So far, 11 crystals that contain nitrogen have been calculated with BLYP in Quantum ESPRESSO, and their band gaps are listed in the table. As input, the calculations used structures previously relaxed with r2SCAN. Unlike the other columns, the mean atomic mass comes from the formula and not from the calculations.

| crystal | band gap (eV) | mean atomic mass (u) |
|---|---|---|
| AlN (rock salt) | 4.696 | 20 |
| AlN (wurtzite) | 4.570 | 20 |
| InAlN2 (I-42d) | 1.490 | 42 |
| NaTaN2 (R-3m) | 1.356 | 58 |
| TaN (I4_1md) | 0.628 | 97 |
| AlGaIn4N6 (P3m1) | 0.340 | 53 |
| Hf5TiC2N4 (C2/m) | 0.000 | 85 |
| TiW3N2 (Imm2) | 0.000 | 105 |
| Hf4NbN5 (I4/mmm) | 0.000 | 88 |
| Ta2W3C2N3 (Amm2) | 0.000 | 98 |
| ZrN (rock salt) | 0.000 | 53 |

Where the mean atomic mass is higher, the band gap is usually smaller. The trend does not hold for TaN and ZrN. Although TaN has the higher mean atomic mass (97 u against 53 u), its band gap is larger: 0.628 eV against 0.000 eV. Averaged over the 4 crystals that contain aluminium, the band gap is 2.774 eV, compared with 0.283 eV for all others.